### Point defects in crystals that contain hafnium and their outward shift of the neighbours, gap between filled and empty levels and maximum shift of a host atom

The table below lists the outward shift of the neighbours, gap between filled and empty levels and maximum shift of a host atom of 15 point defects in crystals that contain hafnium, all calculated with rev-vdW-DF2 in VASP 6.6.1.

```
crystal	crystal structure	defect	mean outward shift of neighbours (Å)	gap between filled and empty levels (eV)	max. shift of a host atom (Å)
HfPtSe2S2	Pm	S vacancy (next to 1 Hf and 2 Pt), cell of 23 atoms	0.0	0.0	0.12
HfWS4	P-6m2	W-on-S antisite (next to 3 W), cell of 24 atoms	-0.2	0.0	0.36
Hf3TiS8	P2/m	S vacancy (site 2 of 3), cell of 23 atoms	0.3	0.0	0.37
ZrHf2Se3S3	P3m1	Hf vacancy (next to 6 S), cell of 35 atoms	0.0	0.0	0.10
Hf2Sn2Se5S3	P3m1	Sn-on-Hf antisite (site 1 of 2), cell of 36 atoms	0.1	0.0	0.13
ZrHf2Se4S2	P3m1	Zr-on-Hf antisite (next to 3 S and 3 Se), cell of 36 atoms	0.0	0.2	0.03
HfSnSe4	P-3m1	Sn vacancy, cell of 23 atoms	-0.1	0.3	0.98
Hf2TiS6	C2/m	Ti-on-Hf antisite, cell of 27 atoms	-0.1	0.3	0.08
ZrHf3Se5S3	Cm	Se-on-S antisite (site 2 of 3), cell of 24 atoms	0.0	0.4	0.03
Hf2Se3S	P3m1	Hf vacancy (next to 3 S and 3 Se), cell of 23 atoms	0.2	0.4	1.10
HfSnS4	P3m1	Hf-on-Sn antisite, cell of 24 atoms	0.0	0.5	0.03
HfTiS4	P-3m1	Hf vacancy, cell of 23 atoms	0.2	0.6	1.26
Hf2SeS3	P3m1	S-on-Se antisite, cell of 24 atoms	0.0	0.7	0.02
Zr2HfS6	P-3m1	Zr-on-Hf antisite, cell of 36 atoms	0.0	0.8	0.02
ZrHfS4	P-3m1	Zr vacancy, cell of 23 atoms	0.3	1.1	1.31
```

The outward shift of the neighbours and the gap between filled and empty levels do not appear to be connected in any evident way here.